The table below lists the density and volume per atom of 9 crystals of space group Amm2, as calculated with PET-OMat-S in UPET 0.3.1. The column with the mean atomic mass requires no calculation, since it is determined by the formula alone.

```
crystal      density (g/cm³)  volume per atom (Å³)  mean atomic mass (u)
MgV2SnO8               4.088                12.623                    31
Al3InN4                4.387                11.913                    31
Al11Cd                 3.297                17.174                    34
ZnCdGe4O10             5.539                11.773                    39
SiGe7                  4.755                23.417                    67
La2Ni4SiGe3            7.310                17.231                    76
InCu2                  8.568                15.627                    81
Co5RhW2               13.157                12.073                    96
Ir2Ru                 18.817                14.281                   162
```

SiGe7 shows the largest volume per atom in the table (23.417 Å³), while the smallest belongs to ZnCdGe4O10 (11.773 Å³). No clear connection between the mean atomic mass and the volume per atom can be seen among these crystals.